Computed minimum direct gap and maximum zone-centre phonon frequency without LO shift of crystals that contain potassium

The table below contains 15 crystals that contain potassium. For each of them it gives the minimum direct gap and maximum zone-centre phonon frequency without LO shift, which were calculated with vdW-DF-cx using SIESTA.

```
crystal,structure,minimum direct gap (eV),"max. phonon at Γ, no LO shift (cm⁻¹)"
K2PdC2,P-3m1,1.544,1813.18
KLaSn2O6,P4/mmm,1.318,725.83
K3Sb,P6_3/mmc,0.523,139.17
KPbCl3,cubic perovskite,1.880,186.55
K2Se,antifluorite,2.396,122.71
K2S,antifluorite,2.689,167.83
KAl2TlH8,Cmmm,2.578,1786.42
KMgF3,cubic perovskite,7.404,446.13
KMgH3,cubic perovskite,4.612,1177.24
KMgCl3,cubic perovskite,4.792,308.79
KAl2TlCl8,Cmmm,3.723,397.82
K2Te,antifluorite,2.306,115.32
KTaS3,R3c,0.613,489.63
K5ICl4,R-3m,3.825,192.21
K2BrCl,R-3m,4.819,150.30
```

In this table, the minimum direct gap and the maximum zone-centre phonon frequency without LO shift show no clear relation to each other. The series K2S 167.83 cm⁻¹, K2Se 122.71 cm⁻¹, K2Te 115.32 cm⁻¹ replaces one element by the next heavier member of its group each time. The maximum zone-centre phonon frequency without LO shift decreases at each step. The maximum zone-centre phonon frequency without LO shift ranges from 115.32 cm⁻¹ for K2Te to 1813.18 cm⁻¹ for K2PdC2.